# Computed surface energy and mean nearest-neighbour distance of selected films with (010) faces that contain oxygen

The following values of the surface energy and mean nearest-neighbour distance refer to 11 films with (010) faces that contain oxygen and were obtained from SevenNet-l3i5 calculations performed with SevenNet 0.13.0.

| crystal | crystal structure | film | surface energy (J/m²) | mean nearest-neighbour distance (Å) |
|---|---|---|---|---|
| TiSiN2O(010) | Cc | 11.6 Å | 1.5 | 1.7031 |
| TaVO5(010) | P2_1/m | 9.3 Å | 0.6 | 1.8040 |
| CuAgO2(010) | C2/m | 5.7 Å | 1.2 | 1.8283 |
| AlInCu2O4(010) | C2/m | 7.7 Å | 0.7 | 1.8816 |
| ZnWO4(010) | P2/c | 17.5 Å | 0.3 | 1.9090 |
| NaLiAl2O4(010) | C2/m | 7.1 Å | 1.6 | 1.9204 |
| Ta2O5(010) | Cmmm | 13.0 Å | 0.7 | 1.9441 |
| TiTaO4(010) | Cmmm | 6.8 Å | 0.5 | 1.9474 |
| NbNO(010) | P2_1/c | 7.5 Å | 2.1 | 1.9554 |
| Hf2In2O7(010) | C2/m | 13.5 Å | 0.8 | 2.0013 |
| Ba2TaBiO6(010) | C2/m | 9.0 Å | 0.7 | 2.1628 |

The mean nearest-neighbour distance does not appear to follow the surface energy in any systematic way for the crystals listed here.